In-plane Young's modulus and maximum atomic spin moment of single layers that contain oxygen

We calculated the in-plane Young's modulus and maximum atomic spin moment of 6 single layers that contain oxygen with PBEsol in the unnamed plane-wave code. The table gives the values.

```
crystal   in-plane Young's modulus (N/m)  max. spin moment of an atom (μB)
VBrO                                93.7                             1.469
CrClO                              133.4                             2.376
CrBrO                              129.7                             2.377
FeClO                               82.6                             3.083
MgMnH4O4                            54.2                             4.120
MnH2O2                              45.4                             4.147
```

CrClO gave the highest in-plane Young's modulus of all the crystals listed (133.4 N/m), and MnH2O2 gave the lowest in-plane Young's modulus (45.4 N/m). The in-plane Young's modulus and the maximum atomic spin moment mostly ran in opposite directions: crystals with a higher in-plane Young's modulus generally showed a smaller maximum atomic spin moment. Comparing CrClO with VBrO went against the tendency: the in-plane Young's modulus of CrClO was higher (133.4 N/m against 93.7 N/m), yet its maximum atomic spin moment was larger (2.376 μB against 1.469 μB).